In the table below are the density of states near the Fermi level and defect formation energy of 17 tantalum vacancies. These values were not taken from elsewhere but calculated by us with r2SCAN in the unnamed plane-wave code.

| crystal | crystal structure | defect | DOS within 0.4 eV of the Fermi level (states/eV per atom) | defect formation energy (eV) |
|---|---|---|---|---|
| Ta3B4 | Immm | Ta vacancy (7-fold site), cell of 34 atoms | 0.19 | 1.21 |
| TaWN2 | Pmm2 | Ta vacancy (site 1 of 2), cell of 23 atoms | 0.20 | 0.48 |
| TiTaCN | R3m | Ta vacancy, cell of 27 atoms | 0.26 | 2.62 |
| HfTa2Si6 | C222 | Ta vacancy, cell of 35 atoms | 0.27 | 4.28 |
| Ta3NbC4 | Cmmm | Ta vacancy (site 1 of 2), cell of 31 atoms | 0.29 | 3.97 |
| Ta3Nb2C5 | R-3m | Ta vacancy (site 2 of 2), cell of 39 atoms | 0.30 | 4.52 |
| TaNb2C3 | P2/m | Ta vacancy, cell of 23 atoms | 0.30 | 4.65 |
| TaVC2 | R-3m | Ta vacancy, cell of 27 atoms | 0.36 | 4.15 |
| TaWC | P3m1 | Ta vacancy, cell of 26 atoms | 0.41 | 4.31 |
| Ta2F | Fmmm | Ta vacancy, cell of 35 atoms | 0.56 | 1.34 |
| TaWMo | I4mm | Ta vacancy, cell of 26 atoms | 0.60 | 5.26 |
| TaCo3 | Cu3Au type | Ta vacancy, cell of 31 atoms | 0.62 | 1.99 |
| TaNbW2 | P2/m | Ta vacancy, cell of 31 atoms | 0.68 | 3.82 |
| TaCo4Ir | F-43m | Ta vacancy, cell of 23 atoms | 0.93 | 3.91 |
| TaNbRu6 | C2/m | Ta vacancy, cell of 31 atoms | 1.08 | 3.88 |
| Ta8W | I4/mmm | Ta vacancy (8-fold site), cell of 26 atoms | 1.14 | 3.15 |
| Ta7Nb9 | Pm-3m | Ta vacancy (site 3 of 3), cell of 31 atoms | 1.15 | 2.41 |

As far as this table shows, the density of states near the Fermi level and the defect formation energy vary independently of each other. The defect formation energy ranges from 0.48 eV for the Ta vacancy in TaWN2 up to 5.26 eV for the Ta vacancy in TaWMo. All defects considered here are neutral, with energies given for atoms exchanged with the pure elements.